### Lattice thermal conductivity at 300 K and minimum optical phonon frequency for a set of crystals of space group R3m

Below are 9 crystals of space group R3m with their lattice thermal conductivity at 300 K and minimum optical phonon frequency, as calculated using UPET 0.3.1 with PET-OMat-S.

```
crystal    lattice thermal conductivity at 300 K (W/(m K))  min. optical phonon at Γ (cm⁻¹)
In5SbAs3P                                              7.3                            26.97
Ga5SbAs3P                                             14.6                            38.87
Al2Ga3Sb5                                             25.6                            33.13
Al5SbAs3P                                             25.6                            44.09
Al2Ga3As5                                             28.4                            43.28
InAlN2                                                75.1                           143.60
TiSiC2                                                86.0                           152.72
AlBAsN                                               118.2                           153.49
B5SbAs3P                                             192.8                            82.46
```

At the top of the lattice thermal conductivity at 300 K range sits B5SbAs3P with 192.8 W/(m K). At the bottom is In5SbAs3P with 7.3 W/(m K). Minimum optical phonon frequency and lattice thermal conductivity at 300 K tend to rise together here, with some exceptions.

One exception: TiSiC2 has the higher minimum optical phonon frequency (152.72 cm⁻¹ against 82.46 cm⁻¹ for B5SbAs3P), yet its lattice thermal conductivity at 300 K (86.0 W/(m K)) is lower than that of B5SbAs3P (192.8 W/(m K)). Lattice thermal conductivity at 300 K decreases at every step of the series B5SbAs3P 192.8 W/(m K), Al5SbAs3P 25.6 W/(m K), Ga5SbAs3P 14.6 W/(m K), In5SbAs3P 7.3 W/(m K), where a single element moves down its group. For the 3 entries that contain gallium, the mean lattice thermal conductivity at 300 K comes to 22.9 W/(m K). For the rest it is 84.2 W/(m K).